Calculated density and volume per atom for crystals of three elements

Using VASP 6.6.1 and PBE, the density and volume per atom were calculated for 8 crystals of three elements, as listed in the table below. The column for the mean atomic mass is taken from the formula rather than from the calculations.

\begin{tabular}{lrrrr}
\hline
crystal & structure & density (g/cm³) & mean atomic mass (u) & volume per atom (Å³) \\
\hline
TiSiO4 & Pmn2\_1 & 4.1 & 23 & 9.352 \\
LiV2O4 & P2/m & 4.0 & 25 & 10.339 \\
MoSi7C8 & R3m & 3.7 & 24 & 10.804 \\
ZrGeO4 & P2\_12\_12 & 5.7 & 38 & 11.133 \\
TiAlMo6 & Pm-3 & 8.6 & 81 & 15.663 \\
Ge5Te4S & I4/mmm & 5.8 & 91 & 25.950 \\
Sn3Sb2As & Immm & 6.7 & 112 & 27.933 \\
Si3Pb3Sb8 & Pm & 6.0 & 120 & 33.467 \\
\hline
\end{tabular}

The volume per atom ranges from 9.352 Å³ for TiSiO4 up to 33.467 Å³ for Si3Pb3Sb8. The volume per atom mostly rises along with the mean atomic mass. LiV2O4 does not fit this tendency. Its mean atomic mass is higher than that of MoSi7C8 (25 u against 24 u), yet its volume per atom is smaller (10.339 Å³ against 10.804 Å³). The 3 crystals that contain oxygen have a mean volume per atom of 10.275 Å³, the others one of 22.763 Å³.

PBE usually gives volumes slightly larger than measured, and so densities slightly too low.